Computed lattice parameter a, Poisson's ratio and longitudinal speed of sound for crystals of space group P4/nmm

Using CP2K at the PBE level, the lattice parameter a, Poisson's ratio and longitudinal speed of sound were worked out for 6 crystals of space group P4/nmm, as the table shows.

```
crystal  a (Å)  Poisson's ratio  longitudinal speed of sound (km/s)
ZrSiSe   3.639           0.2096                                 5.0
LaHS     4.058           0.2738                                 5.1
WSiAs    3.488           0.2909                                 5.2
SrCaH4   4.009           0.2099                                 5.6
ZrSeO    3.699           0.2725                                 6.0
WO3      5.324           0.2493                                 6.3
```

Across these crystals, the Poisson's ratio and the lattice parameter a appeared to vary independently. No crystal in the table exceeded the Poisson's ratio of WSiAs, which came to 0.2909, and none fell below the 0.2096 of ZrSiSe.